For 8 crystals that contain selenium, the minimum optical phonon frequency, formation energy and band gap were calculated with r2SCAN in VASP and are given below. Unlike the other columns, the mean atomic mass does not come from the calculations but from the formula.

| crystal | structure | min. optical phonon at Γ (cm⁻¹) | formation energy (eV/atom) | mean atomic mass (u) | band gap (eV) |
|---|---|---|---|---|---|
| LaCuSeO | P4/nmm | 34.3 | -2.262 | 74.36 | 1.873 |
| Ga2CdSe4 | I-4 | 64.2 | -0.745 | 81.11 | 1.934 |
| Pb4Se3S | P4/mmm | -44.4 | -0.672 | 137.22 | 0.619 |
| CdSnSeS | R3m | 51.1 | -0.522 | 85.54 | 0.287 |
| CdPbTeSe | Pmm2 | 24.7 | -0.467 | 131.55 | 0.743 |
| CdHgTeSe | R3m | 22.0 | -0.432 | 129.89 | 0.000 |
| Sn3Te2Se | I4/mmm | -75.7 | -0.291 | 115.05 | 0.000 |
| TlAgSe2 | I-42d | 23.9 | -0.250 | 117.55 | 0.000 |

- The minimum optical phonon frequency ranges from -75.7 cm⁻¹ for Sn3Te2Se to 64.2 cm⁻¹ for Ga2CdSe4.
- A larger band gap mostly goes with a higher minimum optical phonon frequency.
- Pb4Se3S and TlAgSe2 do not follow this: Pb4Se3S has the larger band gap (0.619 eV against 0.000 eV), but its minimum optical phonon frequency is lower (-44.4 cm⁻¹ against 23.9 cm⁻¹).
- Crystals that contain cadmium, 4 in total, average 40.5 cm⁻¹ in minimum optical phonon frequency. The remaining crystals average -15.5 cm⁻¹.

Phonon table: negative frequencies are imaginary and show that the structure is not stable in this form.